**Crystals of three elements and their calculated minimum direct gap, formation energy, density and mean nearest-neighbour distance**

Gathered in the table are 12 crystals of three elements, together with their minimum direct gap, formation energy, density and mean nearest-neighbour distance as calculated with Quantum ESPRESSO using PBE.

```
crystal	structure	minimum direct gap (eV)	formation energy (eV/atom)	density (g/cm³)	mean nearest-neighbour distance (Å)
Ga5InN6	P3m1	0.722	-0.329	6.095	1.9792
Ge2N2O	C2/m	0.770	-0.400	5.904	1.8587
Sc3Al2N5	C2/m	1.448	-1.538	4.142	2.0902
Y2InN3	Immm	1.549	-1.039	6.515	2.4099
MgZnO2	C2/m	2.240	-1.983	5.108	2.1336
Al2InN3	P-3m1	2.686	-0.567	5.863	2.1137
KIO3	P1	2.772	-0.893	3.803	2.0441
Ti3GeO8	Cm	2.989	-2.665	4.001	1.8523
MgTlH3	cubic perovskite	3.116	0.070	5.842	2.1865
Rb3TiF7	P4/mbm	3.257	-3.201	3.489	2.2620
Ca3Zr2O7	I4/mmm	3.444	-3.100	3.981	2.1564
Cs2BrCl	P4mm	4.433	-1.906	3.997	3.7045
```

On the whole, the density and the minimum direct gap move in opposite directions: where the density is higher, the minimum direct gap is usually smaller. A counterexample is provided by Al2InN3, whose density is higher than that of Sc3Al2N5 (5.863 g/cm³ against 4.142 g/cm³) while its minimum direct gap is larger (2.686 eV against 1.448 eV). The density spans the range from 3.489 g/cm³ for Rb3TiF7 to 6.515 g/cm³ for Y2InN3. The 3 crystals that contain indium have a mean density of 6.158 g/cm³, compared with 4.474 g/cm³ for the remainder. The volumes reported here come from PBE, which usually gives values slightly larger than measured and therefore densities that are slightly too low.